### Calculated lattice parameter b, band gap and volume per atom of crystals of space group Cmmm

For 6 crystals of space group Cmmm we give the lattice parameter b, band gap and volume per atom. All values were computed with PBE+U using GPAW.

| crystal | b (Å) | band gap (eV) | volume per atom (Å³) |
|---|---|---|---|
| Ti2GeO | 7.38 | 0.000 | 14.7 |
| CdCoF4 | 7.09 | 2.089 | 14.0 |
| ZnCdF4 | 7.11 | 2.965 | 14.0 |
| MgCdF4 | 7.07 | 4.111 | 13.6 |
| MnPbO4 | 6.81 | 0.000 | 12.2 |
| MnSnO4 | 6.62 | 0.000 | 11.2 |

At 7.38 Å, the lattice parameter b of Ti2GeO is the largest in the table. That of MnSnO4, 6.62 Å, is the smallest. The lattice parameter b and the volume per atom tend to rise together.